# Computed densities of states near the Fermi level for crystals of space group P-4m2

We calculated the densities of states near the Fermi level of 7 crystals of space group P-4m2. The method was PBEsol. The calculations ran in FLEUR. These calculations start from structures relaxed with PBE. The mean atomic mass comes from the formula alone. No calculation was needed for it.

| crystal | mean atomic mass (u) | DOS within 0.2 eV of the Fermi level (states/eV per atom) |
|---|---|---|
| GePb3 | 173.6 | 0.321 |
| W7Mo | 172.9 | 0.332 |
| GaIn3Pt2 | 134.1 | 0.411 |
| PbC3 | 60.8 | 0.382 |
| Cu2AsF | 55.3 | 0.281 |
| Cu2PF | 44.3 | 0.284 |
| Cu2NF | 40.0 | 0.336 |

Compare the density of states near the Fermi level with the mean atomic mass. No clear pattern appears. W7Mo and Cu2NF have nearly the same density of states near the Fermi level: 0.332 states/eV per atom and 0.336 states/eV per atom. Their mean atomic masses differ clearly: 172.9 u and 40.0 u.